This table holds calculated density and mean nearest-neighbour distance for 14 crystals with the zinc-blende structure. The method is r2SCAN+D3(BJ), the unnamed program. The formula alone fixes the mean atomic mass, so it is not a result of the calculations.

| crystal | mean atomic mass (u) | density (g/cm³) | mean nearest-neighbour distance (Å) |
|---|---|---|---|
| InSb | 118.3 | 5.67 | 2.8233 |
| AgBr | 93.9 | 5.23 | 2.6845 |
| AlSb | 74.4 | 4.25 | 2.6619 |
| InAs | 94.9 | 5.61 | 2.6323 |
| AgCl | 71.7 | 4.53 | 2.5742 |
| CdS | 72.2 | 4.80 | 2.5322 |
| AlAs | 51.0 | 3.74 | 2.4484 |
| ZnSe | 72.2 | 5.36 | 2.4398 |
| GaP | 50.3 | 4.18 | 2.3500 |
| ZnS | 48.7 | 4.20 | 2.3217 |
| BeSe | 44.0 | 4.32 | 2.2225 |
| BAs | 42.9 | 5.27 | 2.0630 |
| MoN | 55.0 | 7.43 | 1.9984 |
| BN | 12.4 | 3.53 | 1.5594 |

In most cases, the crystals with the higher mean atomic mass also have the larger mean nearest-neighbour distance. One exception is MoN. Its mean atomic mass is higher than that of ZnS, 55.0 u against 48.7 u, but its mean nearest-neighbour distance is smaller, 1.9984 Å against 2.3217 Å. The mean nearest-neighbour distance is largest for InSb and smallest for BN, at 2.8233 Å and 1.5594 Å.